All entries are calculated values: the density of states near the Fermi level and mean nearest-neighbour distance of 8 crystals that contain gallium, computed with PBEsol using VASP.

```json
[
  {"crystal": "Nb6GaIn", "structure": "Pm-3", "DOS within 0.2 eV of the Fermi level (states/eV per atom)": 1.4, "mean nearest-neighbour distance (Å)": 2.615},
  {"crystal": "Ga4NiCu4Ir", "structure": "P4mm", "DOS within 0.2 eV of the Fermi level (states/eV per atom)": 0.4, "mean nearest-neighbour distance (Å)": 2.535},
  {"crystal": "ScNbGa2Sb2", "structure": "Amm2", "DOS within 0.2 eV of the Fermi level (states/eV per atom)": 0.4, "mean nearest-neighbour distance (Å)": 2.803},
  {"crystal": "GaPd", "structure": "P2_13", "DOS within 0.2 eV of the Fermi level (states/eV per atom)": 0.3, "mean nearest-neighbour distance (Å)": 2.532},
  {"crystal": "Sr2Al5Ga3", "structure": "P2", "DOS within 0.2 eV of the Fermi level (states/eV per atom)": 0.2, "mean nearest-neighbour distance (Å)": 2.733},
  {"crystal": "Sr2VGaN4", "structure": "P4mm", "DOS within 0.2 eV of the Fermi level (states/eV per atom)": 0.1, "mean nearest-neighbour distance (Å)": 2.028},
  {"crystal": "Ga2InBiP2", "structure": "P3m1", "DOS within 0.2 eV of the Fermi level (states/eV per atom)": 0.1, "mean nearest-neighbour distance (Å)": 2.434},
  {"crystal": "Ga2BSb2As", "structure": "Imm2", "DOS within 0.2 eV of the Fermi level (states/eV per atom)": 0.1, "mean nearest-neighbour distance (Å)": 2.326}
]
```

A higher density of states near the Fermi level is, for most entries, accompanied by a larger mean nearest-neighbour distance. Ga4NiCu4Ir and Sr2Al5Ga3 run counter to this tendency. With 0.4 states/eV per atom, Ga4NiCu4Ir has a higher density of states near the Fermi level than Sr2Al5Ga3 with 0.2 states/eV per atom, but a smaller mean nearest-neighbour distance: 2.535 Å compared with 2.733 Å.